I ran PBE+U calculations in VASP for 15 crystals that contain manganese and collected their maximum atomic spin moment, formation energy and volume per atom in the table below. I keep in mind that calculations like these say nothing about whether each crystal can be made, and some exist only on paper.

```
crystal             max. spin moment of an atom (μB)  formation energy (eV/atom)  volume per atom (Å³)
Y2MnCoO6 (P2_1/c)                               3.26                       -2.88                 11.25
Sr3VMnO7 (Amm2)                                 3.61                       -2.82                 12.99
CaLiMnF6 (Cc)                                   3.82                       -3.38                 12.94
Na2Mn3GaO8 (C2/c)                               3.92                       -1.99                 11.56
LiMn4Fe3O12 (Im-3)                              4.26                       -1.72                 10.20
NaMnFeO4 (Imma)                                 4.26                       -1.83                 11.60
SrLuMn4O7 (Cc)                                  4.54                       -2.52                 13.70
YMn2BiO6 (R3)                                   4.56                       -2.30                 13.15
Na2V3MnO8 (R3c)                                 4.58                       -2.32                 12.04
Sr3Ta2MnO9 (P-3m1)                              4.58                       -3.28                 13.69
Mn2CoSn3O9 (C2/c)                               4.60                       -1.83                 13.33
BaMnCuF6 (P-31c)                                4.63                       -2.99                 16.52
Ti3MnO7 (P2_1/m)                                4.63                       -3.22                 11.99
K2MnZnF6 (P4/mmm)                               4.65                       -2.93                 14.80
RbVMnF6 (Imma)                                  4.67                       -3.15                 17.22
```

Sorting by volume per atom roughly sorts by maximum atomic spin moment too, since larger volumes per atom tend to come with larger maximum atomic spin moments. I note SrLuMn4O7 against Ti3MnO7 as an exception: the volume per atom is 13.70 Å³ vs. 11.99 Å³, so the volume per atom of SrLuMn4O7 is larger, while its maximum atomic spin moment, 4.54 μB, is smaller than the 4.63 μB I get for Ti3MnO7.